Computed ionisation energy, electron affinity and band gap for a set of films with (110) faces that contain chlorine

The following table gives 18 films with (110) faces that contain chlorine together with their ionisation energy, electron affinity and band gap, as obtained from HSE06@PBE calculations run in GPAW. Keep in mind that a different method, PBEsol, was used to relax the crystal structures before these calculations were done.

\begin{tabular}{lrrrrr}
\hline
crystal & crystal structure & film & ionisation energy (eV) & electron affinity (eV) & band gap (eV) \\
\hline
Li3Al3Cl2F10(110) & – & 9 Å, Cl at the surface & 9.24 & 2.46 & 6.8 \\
ZnCl2(110) & I-42d & 5.8 Å & 8.38 & 2.58 & 5.8 \\
Cs2SnCl6(110) & Fm-3m & 14.6 Å & 8.20 & 4.17 & 4.0 \\
Cs2HfCl6(110) & Fm-3m & 10.9 Å & 8.12 & 2.45 & 5.7 \\
CsSrCl3(110) & Cmcm & 8.3 Å & 7.86 & 1.76 & 6.1 \\
CaCl2(110) & fluorite & 9.4 Å & 7.27 & 1.38 & 5.9 \\
RbK2Cl3(110) & I4/mmm & 12.7 Å & 7.15 & 0.98 & 6.2 \\
Na3Li3I2Cl4(110) & P2/m & 3.5 Å & 6.88 & 2.25 & 4.6 \\
KCl(110) & – & 9 Å, K at the surface & 6.88 & 1.19 & 5.7 \\
CsRbCl2(110) & P4/mmm & 6.7 Å & 6.73 & 0.95 & 5.8 \\
RbKCl2(110) & – & 9 Å, Rb at the surface & 6.65 & 1.04 & 5.6 \\
AgCl(110) & rock salt & 15.4 Å & 6.64 & 4.23 & 2.4 \\
RbCl(110) & CsCl type & 13.7 Å & 6.49 & 0.93 & 5.6 \\
CsCl(110) & CsCl type & 8.6 Å & 6.40 & 0.84 & 5.6 \\
NaAgCl2(110) & P4/mmm & 8.3 Å & 6.18 & 3.17 & 3.0 \\
LiAgCl2(110) & P4/mmm & 13.3 Å & 5.96 & 3.17 & 2.8 \\
CsKCl2(110) & – & 9 Å, Cs at the surface & 5.81 & 0.74 & 5.1 \\
Rb4HCl3(110) & P4/mmm & 12.9 Å & 4.66 & 0.79 & 3.9 \\
\hline
\end{tabular}

A higher ionisation energy and a larger band gap tend to go together in these crystals, even if not every crystal fits the pattern. Cs2SnCl6(110) and CsRbCl2(110) are an example that does not fit. Although the ionisation energy of Cs2SnCl6(110) is higher (8.20 eV, versus 6.73 eV for CsRbCl2(110)), its band gap is smaller (4.0 eV, versus 5.8 eV). Although the ionisation energy is almost equal for RbKCl2(110) (6.65 eV) and AgCl(110) (6.64 eV), their band gap differs clearly, 5.6 eV against 2.4 eV. Li3Al3Cl2F10(110) stands out with the highest ionisation energy in the table (9.24 eV), while the lowest ionisation energy belongs to Rb4HCl3(110) (4.66 eV).